### Table of crystals of space group Cm with computed band gaps

Here we have 10 crystals of space group Cm. Their band gaps were computed with HSEsol, using VASP. For the structures, we relied on a prior relaxation with r2SCAN. The mean atomic mass column is not a result of the calculations but follows from the formula.

| crystal | mean atomic mass (u) | band gap (eV) |
|---|---|---|
| Sc2SiGeO7 | 27.5 | 6.4 |
| Y2SiGeO7 | 35.5 | 6.2 |
| MgZn2S3 | 41.9 | 3.5 |
| Mg2ZnCd2O5 | 41.9 | 2.3 |
| La2SiGeO7 | 44.6 | 5.9 |
| AlGa2In3P6 | 58.1 | 1.8 |
| Ta2Nb2CN3 | 75.2 | 0.0 |
| In6AsP5 | 76.6 | 1.1 |
| In2Se2S | 83.9 | 1.0 |
| Ge2BiSbTe5 | 123.8 | 0.3 |

- On the whole, a crystal with a higher mean atomic mass usually has a smaller band gap.
- The tendency does not hold for In2Se2S and Ta2Nb2CN3. The mean atomic mass is 83.9 u for In2Se2S and 75.2 u for Ta2Nb2CN3, while the band gap is 1.0 eV and 0.0 eV respectively, so the band gap of In2Se2S is larger.
- Looking at the band gap, Sc2SiGeO7 sits at the top with 6.4 eV, while Ta2Nb2CN3 is at the bottom with 0.0 eV.